**Point defects in crystals that contain barium compared by change in volume per atom, distance to the site's neighbours and substitution energy**

Here 7 point defects in crystals that contain barium are set side by side by their change in volume per atom, distance to the site's neighbours and substitution energy. Every value was computed with r2SCAN+SOC using the unnamed code.

```
crystal    crystal structure                      defect  change in volume (%)  mean distance to neighbours (Å)  substitution energy (eV)
BaIn2O4               P2_1/m  Tl-doped, cell of 28 atoms                 1.065                            2.297                       2.7
BaCu6As2              P4/mmm   P-doped, cell of 36 atoms                -0.670                            2.343                      -0.2
Ba2SiTe4              P2_1/m  Sr-doped, cell of 28 atoms                -0.889                            3.502                       0.6
BaSi2                 P6/mmm   K-doped, cell of 36 atoms                -0.473                            3.517                       1.5
BaGa6Ir               P4/mmm   K-doped, cell of 32 atoms                -0.420                            3.447                       1.7
BaY2O4                spinel  Ca-doped, cell of 56 atoms                -1.309                            2.320                      -0.5
Ba3Al3Ga2           P6_3/mmc  Li-doped, cell of 32 atoms                 1.048                            2.689                       1.4
```

In most cases, the crystals with the larger change in volume per atom are also the ones with the higher substitution energy. Not every crystal follows suit. Although P-doped BaCu6As2 exceeds Sr-doped Ba2SiTe4 in change in volume per atom, with -0.670 % against -0.889 %, its substitution energy of -0.2 eV is lower than that of Sr-doped Ba2SiTe4, which is 0.6 eV. Ca-doped BaY2O4 has the lowest substitution energy in the table (-0.5 eV), and Tl-doped BaIn2O4 the highest (2.7 eV).

All defects are taken as neutral, with energies given for atoms exchanged with the pure elements.